For 6 crystals that contain magnesium, the following table gives the basal-plane lattice thermal conductivity at 300 K and minimum direct gap as calculated with PBEsol in VASP 6.6.1.

| crystal | basal-plane lattice thermal conductivity at 300 K (W/(m K)) | minimum direct gap (eV) |
|---|---|---|
| MgSiN2 (R-3m) | 43.6 | 5.145 |
| MgTe (R3m) | 7.8 | 2.370 |
| MgZn3S4 (P3m1) | 19.5 | 2.258 |
| MgSnN2 (R-3m) | 18.2 | 2.105 |
| MgZnTe2 (P6_3mc) | 7.7 | 1.274 |
| MgPb2TeSe2 (I4/mmm) | 2.0 | 0.934 |

Looking down the minimum direct gap column, the largest value belongs to MgSiN2 (5.145 eV) and the smallest to MgPb2TeSe2 (0.934 eV). On the whole, crystals with a higher basal-plane lattice thermal conductivity at 300 K also have a larger minimum direct gap, though not every pair follows this. Not every crystal fits, though. MgZn3S4 has a higher basal-plane lattice thermal conductivity at 300 K than MgTe (19.5 W/(m K) against 7.8 W/(m K)), yet a smaller minimum direct gap (2.258 eV against 2.370 eV). If we split the table, the 3 crystals that contain tellurium come to a mean minimum direct gap of 1.526 eV, against 3.169 eV for all others.